The values in this table come from PBE calculations in GPAW 26.7.0 and cover the shear modulus, transverse speed of sound and effective electron mass of 10 crystals that contain carbon.

```
crystal	structure	shear modulus (GPa)	transverse speed of sound (km/s)	electron mass (mₑ)
Ca4TeCI2	C2/m	17.75	2.2	0.494
Ca4CSI2	C2/m	23.96	2.6	0.540
Li3LaSeC	P3m1	38.31	3.0	0.746
Ga2CS	P3m1	50.79	3.4	0.147
TiSiC2	R3m	68.45	4.4	0.825
CaPbB4C4	I422	72.57	3.9	0.291
CO2	P4_12_12	133.30	6.5	1.014
Si2SnC3	Imm2	141.65	5.4	0.293
SiGeC6	P-4m2	239.92	7.5	0.476
GeC7	P-43m	305.03	8.3	0.435
```

The effective electron mass ranges from 0.147 mₑ for Ga2CS to 1.014 mₑ for CO2. The effective electron mass does not follow the shear modulus in any clear way here.